Table of electron affinity and ionisation energy for films that contain oxygen

Below are calculated values of electron affinity and ionisation energy for 16 films that contain oxygen. All calculations used PBE in GPAW. The geometries used here come from an earlier relaxation with PBEsol.

| crystal | crystal structure | film | electron affinity (eV) | ionisation energy (eV) |
|---|---|---|---|---|
| BaO(001) | rock salt | 16.8 Å | 1.000 | 3.093 |
| Mg2ZnO3(10-10) | P-3m1 | 10.4 Å | 3.982 | 4.043 |
| MgO(110) | rock salt | 4.5 Å | 3.084 | 4.426 |
| Y2HfSiO7(010) | Cm | 13.8 Å | 1.664 | 5.560 |
| MgZnCdO3(11-20) | P3m1 | 10.0 Å | 4.444 | 5.617 |
| GeSnO4(001) | P-42_1m | 12.2 Å | 5.735 | 5.845 |
| Au2O3(010) | Fdd2 | 6.4 Å | 5.899 | 6.033 |
| Ti4SeO7(100) | – | 12 Å, Se at the surface | 5.290 | 6.471 |
| ZrTiO4(100) | I-4m2 | 5.8 Å | 4.145 | 6.662 |
| HfTiO4(100) | I-4m2 | 7.8 Å | 3.733 | 6.810 |
| ZrSi3O8(100) | Cmmm | 9.1 Å | 5.005 | 6.892 |
| BeO(110) | P4_2/mnm | 14.7 Å | 0.970 | 6.925 |
| TaAlO4(010) | Pbcn | 16.9 Å | 3.920 | 7.039 |
| TiO2(10-11) | P6_222 | 3.9 Å | 4.679 | 7.278 |
| SiGeO4(010) | Cmmm | 9.2 Å | 5.410 | 7.378 |
| SiO2(110) | rutile | 14.8 Å | 3.963 | 7.762 |

Au2O3(010) has the largest electron affinity in the table, 5.899 eV, and BeO(110) the smallest, 0.970 eV. In this table, the ionisation energy and the electron affinity show no clear relation. With an ionisation energy of 6.810 eV for HfTiO4(100) and 6.925 eV for BeO(110), the two are almost equal in ionisation energy. Their electron affinity, at 3.733 eV and 0.970 eV, is not.